Listed below are 13 crystals that contain lithium with their minimum direct gaps, as obtained from r2SCAN calculations in Quantum ESPRESSO. Relaxed structures from PBEsol served as input for the calculations reported here. The mean atomic mass listed in the table follows from the formula of each crystal rather than from the computed results.

| crystal | structure | minimum direct gap (eV) | mean atomic mass (u) |
|---|---|---|---|
| LiC | Immm | 3.80 | 9 |
| Li2O | antifluorite | 6.10 | 10 |
| LiCoO2 | P6_3mc | 1.58 | 24 |
| LiAlS2 | P3m1 | 2.16 | 25 |
| Na3LiS4 | P-6m2 | 1.49 | 26 |
| LiNbO3 | R3c | 3.99 | 30 |
| LiBrF | I4/mmm | 1.01 | 35 |
| Li2TaNbO6 | R3 | 3.89 | 38 |
| Li2HfMoO6 | R3 | 2.94 | 38 |
| NaLiTaNbO6 | R3 | 3.51 | 40 |
| LiAgCl2 | R-3m | 3.61 | 46 |
| LiTaO3 | R3c | 3.88 | 47 |
| LiTaO3 | P4/mbm | 2.83 | 47 |

In this table, the minimum direct gap does not follow the mean atomic mass in any clear way. At the upper end of the range of minimum direct gap lies Li2O with 6.10 eV. At the lower end lies LiBrF with 1.01 eV.